# Calculated formation energy and net spin moment per atom for crystals of space group C2/c that contain oxygen

This brief covers 9 crystals of space group C2/c that contain oxygen. The formation energy and net spin moment per atom in the table come from my PBE+U calculations in VASP 6.6.1. The mean atomic mass needs no calculation. It is fixed by the formula.

```
crystal     formation energy (eV/atom)  net moment per atom (μB)  mean atomic mass (u)
FeSbO2F2                         −2.20                     0.000                  41.3
Ni2Te3O8                         −1.46                     0.000                  48.3
LiNiSn2O6                        −1.73                     0.100                  39.9
VAsO4F                           −2.16                     0.143                  29.8
V2Sb3O8                          −2.03                     0.231                  45.8
Ba3MnSb2O9                       −2.58                     0.333                  57.0
RbMnW2O8                         −2.13                     0.333                  53.0
Li2FeSi2O6                       −2.72                     0.364                  20.2
Cr2Al2CdO7                       −2.51                     0.500                  31.9
```

The net spin moment per atom and the formation energy tend to move in opposite directions in this table. V2Sb3O8 and FeSbO2F2 do not fit the tendency. With 0.231 μB against 0.000 μB, V2Sb3O8 has the larger net spin moment per atom, while its formation energy of −2.03 eV/atom is higher than the −2.20 eV/atom of FeSbO2F2.